Computed values for sheets that contain sulfur: density of states near the Fermi level and mean nearest-neighbour distance

Here we have 14 sheets that contain sulfur. For each one the table gives the density of states near the Fermi level and mean nearest-neighbour distance. These are calculated values, from PBE+D3(BJ) runs in VASP.

| crystal | form | DOS within 0.2 eV of the Fermi level (states/eV per atom) | mean nearest-neighbour distance (Å) |
|---|---|---|---|
| NbSeS | turned 180°, Se over S | 0.901 | 2.510 |
| TaSeS | parallel, Se over a hollow | 0.791 | 2.511 |
| TaTeS | turned 180°, S over Te | 0.765 | 2.577 |
| VMoS4 | single layer | 0.540 | 2.357 |
| In6WSe4S | single layer | 0.458 | 2.618 |
| TiWSe2S2 | single layer | 0.447 | 2.452 |
| Mo3SnS8 | single layer | 0.443 | 2.413 |
| MoSnS4 | single layer | 0.355 | 2.451 |
| TiPtTe3S | 2 layers | 0.237 | 2.546 |
| AuSbS2 | 3 layers | 0.223 | 2.507 |
| HfTeS | turned 180°, Te over S | 0.217 | 2.649 |
| Hf4Te4SeS3 | single layer | 0.181 | 2.661 |
| TiSnS4 | single layer | 0.122 | 2.472 |
| ScNbS4 | 2 layers | 0.108 | 2.460 |

Now compare density of states near the Fermi level and mean nearest-neighbour distance. In this table there is no clear relation between them. Start with the extremes. Hf4Te4SeS3 has the largest mean nearest-neighbour distance in the table, at 2.661 Å. VMoS4 has the smallest, at 2.357 Å.